Table of band gap, electron affinity and mean nearest-neighbour distance: films with (110) faces that contain iodine

For 8 films with (110) faces that contain iodine, band gap, electron affinity and mean nearest-neighbour distance were calculated with PBE, using VASP 6.6.1. The table gives the results.

\begin{tabular}{lrrrrr}
\hline
crystal & crystal structure & film & band gap (eV) & electron affinity (eV) & mean nearest-neighbour distance (Å) \\
\hline
NaAlAsI(110) & Fmmm & 11.7 Å & 0.645 & 3.65 & 2.66 \\
Cs2SnI4Br2(110) & Imm2 & 13.7 Å & 0.735 & 5.06 & 3.05 \\
Cs2PtI2Br4(110) & – & 8 Å, I at the surface & 1.016 & 4.71 & 2.82 \\
TlI(110) & rock salt & 15.1 Å & 2.448 & 2.95 & 3.41 \\
CsK2I3(110) & – & 10 Å, K at the surface & 2.857 & 2.34 & 3.83 \\
CsRb2I3(110) & – & 10 Å, Rb at the surface & 2.992 & 2.07 & 3.91 \\
KI(110) & CsCl type & 6.1 Å & 3.123 & 1.99 & 3.64 \\
CsI(110) & CsCl type & 9.9 Å & 3.261 & 1.64 & 4.00 \\
\hline
\end{tabular}

Of all entries, Cs2SnI4Br2(110) shows the largest electron affinity (5.06 eV) and CsI(110) the smallest (1.64 eV). Sorting by band gap brings out an inverse trend. A larger band gap generally means a smaller electron affinity. Against the trend, Cs2SnI4Br2(110) has a larger band gap than NaAlAsI(110), 0.735 eV against 0.645 eV, and an electron affinity that is larger, 5.06 eV against 3.65 eV.